For this exercise we took 10 point defects in crystals that contain cobalt and calculated their density of states near the Fermi level, change in volume per atom and distance to the site's neighbours with PBE, using the unnamed code. The results are in the table.

| crystal | crystal structure | defect | DOS within 0.4 eV of the Fermi level (states/eV per atom) | change in volume (%) | mean distance to neighbours (Å) |
|---|---|---|---|---|---|
| CoNiPt | P3m1 | Cu-doped, cell of 27 atoms | 1.22 | −1.240 | 2.6416 |
| Zr4Co7Ge6 | Im-3m | Ti-doped, cell of 34 atoms | 0.56 | −1.008 | 2.7601 |
| Al8CoCuRu2 | P4/mmm | Pd-doped, cell of 48 atoms | 0.40 | 0.199 | 2.5659 |
| FeCoPd2 | Pmmm | Mn-doped, cell of 32 atoms | 0.97 | 0.396 | 2.7147 |
| AlCo4SiO8 | F-43m | Zn-doped, cell of 28 atoms | 0.51 | 0.453 | 2.1036 |
| Co3NiSi8 | I4/mmm | Cu-doped, cell of 48 atoms | 0.25 | 0.464 | 2.3962 |
| Al3FeCo4 | Im-3m | Pt-doped, cell of 32 atoms | 0.54 | 1.461 | 2.5488 |
| Co3Mo | P6_3/mmc | Ru-doped, cell of 24 atoms | 0.93 | 1.544 | 2.5735 |
| Co2Ni2Si7Ge | Fmm2 | As-doped, cell of 24 atoms | 0.23 | 1.557 | 2.3771 |
| CoNiSi3Ge | R3m | Al-doped, cell of 24 atoms | 0.33 | 3.976 | 2.5423 |

As a rule, a higher density of states near the Fermi level went along with a larger distance to the site's neighbours in this table. The rule was a tendency, and it had exceptions. Not all crystals followed this. Compared with Ti-doped Zr4Co7Ge6, Cu-doped CoNiPt had a higher density of states near the Fermi level, 1.22 states/eV per atom against 0.56 states/eV per atom, and still a smaller distance to the site's neighbours, 2.6416 Å against 2.7601 Å. We split the table into two groups. The 4 crystals that contain silicon had a mean density of states near the Fermi level of 0.33 states/eV per atom, and the rest had a mean of 0.77 states/eV per atom. Looking down the density of states near the Fermi level column, we found the largest value for Cu-doped CoNiPt (1.22 states/eV per atom) and the smallest for As-doped Co2Ni2Si7Ge (0.23 states/eV per atom).